A comparison of density of states near the Fermi level and volume per atom among crystals that contain copper

For 10 crystals that contain copper, the density of states near the Fermi level and volume per atom were calculated with PBEsol using GPAW 26.7.0, and the results are collected in the following table. The mean atomic mass listed in the table is obtained from the formula, not from the calculations.

```
crystal,DOS within 0.2 eV of the Fermi level (states/eV per atom),mean atomic mass (u),volume per atom (Å³)
InCuO2 (P4mm),0.3,52.59,12.055
CoCuPt (P3m1),0.9,105.85,12.649
AlCu2Ag (P4mm),0.3,65.49,13.543
InCuO2 (P3m1),0.4,52.59,13.638
Al6CuPt (P4/mmm),0.4,52.56,15.092
InCu (WC type),0.3,89.18,17.110
CdCuS2 (C2/m),0.3,60.02,18.462
VCuBr2F (P2/m),0.5,58.66,19.611
KCu2Se2 (I4/mmm),0.5,64.83,20.675
Cu3SbSe4 (I-42m),0.3,78.54,22.250
```

At 22.250 Å³, the volume per atom of Cu3SbSe4 is largest among these crystals, and at 12.055 Å³, that of InCuO2 (P4mm) is smallest. Within this set, the volume per atom of a crystal gives little indication of its mean atomic mass. The 3 crystals that contain indium have a mean volume per atom of 14.268 Å³, while the mean for the remaining crystals is 17.469 Å³.